Below are PET-OMat-S values of distance to the site's neighbours, change in volume per atom and substitution energy for 10 point defects in crystals that contain arsenic, all calculated with UPET 0.3.1.

| crystal | crystal structure | defect | mean distance to neighbours (Å) | change in volume (%) | substitution energy (eV) |
|---|---|---|---|---|---|
| CuGe2As3 | Cc | Si-doped, cell of 36 atoms | 2.43 | −0.66 | −0.022 |
| GaAlAs2 | Pmn2_1 | Sn-doped, cell of 32 atoms | 2.65 | 1.84 | 1.194 |
| AlInAs2 | P-4m2 | Ga-doped, cell of 32 atoms | 2.51 | −1.34 | −0.203 |
| KMn2As2 | I4/mmm | Co-doped, cell of 25 atoms | 2.35 | −1.04 | −0.195 |
| Hf3Ru3As2P | P-6 | Pb-doped, cell of 27 atoms | 2.78 | 2.70 | 2.466 |
| Ga3As2P | P3m1 | Zn-doped, cell of 24 atoms | 2.42 | −0.37 | 0.516 |
| Al2Ga3As2P3 | Cm | Ge-doped, cell of 30 atoms | 2.42 | 0.22 | 1.466 |
| GaAs | zinc blende | Se-doped, cell of 32 atoms | 2.60 | 0.85 | −0.172 |
| ZnSnAs2 | I-42d | Ga-doped, cell of 32 atoms | 2.52 | 0.70 | 0.071 |
| MgRh6As4 | P-6m2 | Fe-doped, cell of 33 atoms | 2.38 | −0.79 | 0.856 |

A larger change in volume per atom mostly goes with a higher substitution energy, though not in every case. Exceptions exist. One is Se-doped GaAs, whose change in volume per atom of 0.85 % is larger than the −0.79 % of Fe-doped MgRh6As4, while its substitution energy of −0.172 eV is lower than the 0.856 eV of Fe-doped MgRh6As4.

A mean substitution energy of 1.483 eV holds for the 3 crystals that contain phosphorus, compared with 0.218 eV for the remaining ones. Pb-doped Hf3Ru3As2P has the highest substitution energy (2.466 eV) and Ga-doped AlInAs2 the lowest substitution energy (−0.203 eV).